## Crystals of space group P2_1 that contain antimony and their density, lattice parameter b and mean nearest-neighbour distance

We used UPET with PET-MAD-S 1.6 to calculate the density, lattice parameter b and mean nearest-neighbour distance of 6 crystals of space group P2_1 that contain antimony. The table shows the values. The mean atomic mass is not a calculated result. It follows from the formula. The calculations say nothing about whether each of these crystals can be made. Some are known only on paper.

| crystal | mean atomic mass (u) | density (g/cm³) | b (Å) | mean nearest-neighbour distance (Å) |
|---|---|---|---|---|
| Co2SbAsS2 | 63.11 | 6.739 | 5.711 | 2.34 |
| Al2GaInSbAs3 | 73.13 | 4.728 | 5.891 | 2.51 |
| InCo2Sb | 88.61 | 9.610 | 4.947 | 2.52 |
| Ru2Sb2TeS | 100.89 | 8.163 | 6.393 | 2.50 |
| Ir2SbAsS2 | 107.54 | 10.126 | 5.956 | 2.42 |
| Pd2Sb2TeSe | 110.49 | 7.977 | 6.512 | 2.68 |

Pd2Sb2TeSe has the largest lattice parameter b, at 6.512 Å, and InCo2Sb the smallest, at 4.947 Å. In general, a larger lattice parameter b goes with a higher mean atomic mass, with some exceptions. Co2SbAsS2 and InCo2Sb go against this tendency. The lattice parameter b of Co2SbAsS2 is larger (5.711 Å against 4.947 Å), yet its mean atomic mass is lower (63.11 u against 88.61 u).